### Crystals of space group P4/nmm that contain silicon: density of states near the Fermi level and lattice parameter a

For 11 crystals of space group P4/nmm that contain silicon, the density of states near the Fermi level and lattice parameter a were calculated with PBEsol in GPAW and collected in the table below.

```
crystal,DOS within 0.2 eV of the Fermi level (states/eV per atom),a (Å)
TaSiP,0.23,3.4049
PtSi,0.13,3.4108
WSiAs,0.51,3.4572
ZrCuSiAs,0.19,3.6395
ZrAuSiAs,0.22,3.7680
CaVSi,0.69,3.8885
CaMnSi,0.73,3.9016
LiAlSi,0.17,3.9828
YTiSi,1.07,3.9922
YFeSi,0.93,3.9962
CaScSi,1.16,4.4422
```

CaScSi showed the highest density of states near the Fermi level in the table (1.16 states/eV per atom), while the lowest density of states near the Fermi level, 0.13 states/eV per atom, was found for PtSi. Crystals with a higher density of states near the Fermi level tended to have a larger lattice parameter a as well. Compared with LiAlSi, WSiAs had a higher density of states near the Fermi level, 0.51 states/eV per atom against 0.17 states/eV per atom, but a smaller lattice parameter a, 3.4572 Å against 3.9828 Å, contrary to the tendency. Averaged over the 3 crystals that contain calcium, the density of states near the Fermi level was 0.86 states/eV per atom, and over the rest 0.43 states/eV per atom.